The values in the following table are the ionisation energy and mean nearest-neighbour distance of 11 sheets that contain tungsten. I obtained them from r2SCAN calculations carried out in VASP 6.6.1.

```
crystal,ionisation energy (eV),mean nearest-neighbour distance (Å)
WMo3S8,6.039,2.4048
Cu2WS4,5.865,2.2550
W2MoSe2S4,5.770,2.4313
Nb2WSe6,5.616,2.5681
Nb2WMoSe8,5.596,2.5502
W3Se4S2,5.476,2.4642
W3MoSe8,5.387,2.5338
W3Te2S4,5.252,2.4804
WMoTe2S2,5.240,2.5177
WTeSe,4.988,2.6073
WTe2,4.857,2.7286
```

- A larger mean nearest-neighbour distance mostly goes with a lower ionisation energy in this table.
- The ionisation energy of Nb2WSe6 is higher than that of W3Te2S4 (5.616 eV against 5.252 eV), even though Nb2WSe6 has the larger mean nearest-neighbour distance (2.5681 Å against 2.4804 Å).
- No crystal here exceeds the ionisation energy of WMo3S8, which is 6.039 eV, and none falls below that of WTe2, which is 4.857 eV.